# Computed values of effective hole mass and minimum direct gap for crystals of four elements

Listed below are 6 crystals of four elements with their effective hole mass and minimum direct gap. The values were calculated in FLEUR MaX-R8.1 at the PW91 level. The calculations used structures previously relaxed with PBEsol. The mean atomic mass was obtained from the formula of each crystal, not from the calculations.

```
crystal     structure  hole mass (mₑ)  minimum direct gap (eV)  mean atomic mass (u)
Li5AgSO2       P4/mmm             1.2                    2.655                    23
BaNa4S2Br2     P4/mmm             1.5                    2.309                    50
HfTiSn2O8         P-1             1.8                    2.110                    49
TiSnPb2O6      P4/mmm             0.5                    1.858                    68
NaIn2AgS4        C2/m             0.9                    1.066                    61
KPb2PCl2        P-6m2             0.6                    0.575                    93
```

Of the crystals in the table, HfTiSn2O8 had the largest effective hole mass, at 1.8 mₑ, and TiSnPb2O6 the smallest, at 0.5 mₑ. Crystals with a higher mean atomic mass mostly had a smaller effective hole mass. BaNa4S2Br2 and Li5AgSO2 went against this. With a mean atomic mass of 50 u, BaNa4S2Br2 exceeded Li5AgSO2, at 23 u, yet the effective hole mass of BaNa4S2Br2 was 1.5 mₑ and thus larger than the 1.2 mₑ of Li5AgSO2.